Below are formation energy, band gap and lattice parameter a for 8 crystals of space group I-42d that contain phosphorus. They come from calculations with HSE06, carried out in the unnamed code.

```
crystal,formation energy (eV/atom),band gap (eV),a (Å)
AgPN2,-0.1011,3.380,4.860
CdSiP2,-0.2783,2.015,5.694
ZnGeP2,-0.2802,1.931,5.474
CdGeP2,-0.1654,1.667,5.762
SiPbP2,-0.0258,0.318,6.699
GePbP2,0.1116,0.289,6.777
SiSnP2,0.0709,0.000,6.591
GeSnP2,0.1988,0.000,6.652
```

- The largest lattice parameter a in the table belongs to GePbP2 (6.777 Å), the smallest to AgPN2 (4.860 Å).
- Crystals with a larger lattice parameter a tend to have a smaller band gap, though not in every case.
- SiPbP2 and SiSnP2 go against this tendency. SiPbP2 has the larger lattice parameter a (6.699 Å against 6.591 Å), yet its band gap is larger (0.318 eV against 0.000 eV).